### Table of formation energy, density and volume per atom for crystals of four elements

The table lists the formation energy, density and volume per atom of 13 crystals of four elements. All values were calculated with PBE in VASP.

```
crystal      structure  formation energy (eV/atom)  density (g/cm³)  volume per atom (Å³)
AlGaPN              Pc                       -0.43            3.745                  15.7
CoCu2SiS4        I-42m                       -0.40            3.988                  17.8
AlGa3As2P2        Fmm2                       -0.42            4.185                  22.2
Rb2Pb2H5Br      P4/mmm                       -0.16            4.539                  24.5
Al2Ga3As3N2       Imm2                       -0.32            4.767                  18.0
Ba5CaSb2N2      I4/mmm                       -0.84            5.186                  32.0
CaLaInO4          I4mm                       -2.47            5.568                  15.2
LuY2ScO6            R3                       -3.57            6.008                  13.6
La3Ti2N3O4        Immm                       -2.51            6.351                  13.5
SrZr2PbO6         Amm2                       -2.89            6.424                  14.8
Nb2RuWO8           P-1                       -1.88            7.854                  10.5
Zr3Ru2WSi3        Amm2                       -0.83            8.436                  16.3
Zr2HfCN2        I4/mmm                       -1.54            9.033                  12.3
```

Ba5CaSb2N2 has the largest volume per atom in the table, 32.0 Å³. Nb2RuWO8 has the smallest volume per atom, 10.5 Å³. In most cases a higher formation energy goes with a larger volume per atom. This is a tendency, not a law. Not every pair fits. For CoCu2SiS4 the formation energy is -0.40 eV/atom and the volume per atom is 17.8 Å³. For Ba5CaSb2N2 they are -0.84 eV/atom and 32.0 Å³. The volume per atom of CoCu2SiS4 is smaller, although its formation energy is higher.